This table reports the degree of spin polarisation near the Fermi level and maximum atomic spin moment of 8 crystals that contain zinc, calculated with r2SCAN using the unnamed code. The geometries used here come from an earlier relaxation with PBEsol.

| crystal | structure | degree of spin polarisation (%) | max. spin moment of an atom (μB) |
|---|---|---|---|
| Zn2CuO3 | Imm2 | 97 | 0.6 |
| LaMnZn2 | P4/mmm | 3 | 3.8 |
| PrScZnAg | P4mm | 43 | 2.3 |
| ZnCoPb2O4 | P4/mmm | 54 | 2.2 |
| ZnCoPb2S4 | P4/mmm | 74 | 1.7 |
| MgZnCuO3 | P3m1 | 92 | 0.6 |
| VZn2Ge | P4/mmm | 47 | 1.6 |
| Mn2ZnCoGe2 | P-6m2 | 19 | 3.3 |

Across the table, the degree of spin polarisation near the Fermi level ranges from 3 % for LaMnZn2 to 97 % for Zn2CuO3. Crystals with a higher degree of spin polarisation near the Fermi level tend to have a smaller maximum atomic spin moment. This does not hold for ZnCoPb2O4 compared with VZn2Ge. With a higher degree of spin polarisation near the Fermi level, 54 % versus 47 %, ZnCoPb2O4 nonetheless has a larger maximum atomic spin moment, 2.2 μB versus 1.6 μB. It should be kept in mind that such calculations do not tell whether every one of these crystals can be made. Several exist only on paper.